Computed values of minimum optical phonon frequency and Young's modulus for crystals that contain silver

For this report I calculated the minimum optical phonon frequency and Young's modulus of 13 crystals that contain silver with PET-OMat-S, using UPET, and the results are collected in the table. Unlike the other columns, the mean atomic mass comes from the formula and not from the calculations.

| crystal | structure | min. optical phonon at Γ (cm⁻¹) | mean atomic mass (u) | Young's modulus (GPa) |
|---|---|---|---|---|
| Li4InAgPb2 | R-3m | 37.42 | 83.11 | 38 |
| TiGa2Ag | I-4m2 | 92.99 | 73.80 | 56 |
| Ta2Ag | I4/mcm | 32.33 | 156.59 | 71 |
| Cu2Ag | cubic Laves | 64.49 | 78.32 | 106 |
| Ni2AgSn | Heusler | 138.97 | 85.99 | 75 |
| LiIn2AgTe4 | I-4 | 31.80 | 106.86 | 27 |
| Sc2Nb2AgAu | Cm | 58.90 | 96.76 | 92 |
| VAg8 | I4/mmm | 81.31 | 101.54 | 63 |
| AgPtMo2 | Pmm2 | 63.53 | 123.71 | 173 |
| Al2NiAg | Heusler | 116.17 | 55.13 | 97 |
| Mg2CoAg | P4/mmm | 113.97 | 53.85 | 89 |
| TaNbAgMo3 | Cmm2 | 18.91 | 111.60 | 104 |
| Y2MgNiAg | Cmmm | 61.39 | 73.74 | 57 |

As far as this table shows, the minimum optical phonon frequency does not follow the Young's modulus in any obvious way. Of all the crystals in the table, AgPtMo2 has the highest Young's modulus (173 GPa) and LiIn2AgTe4 the lowest (27 GPa).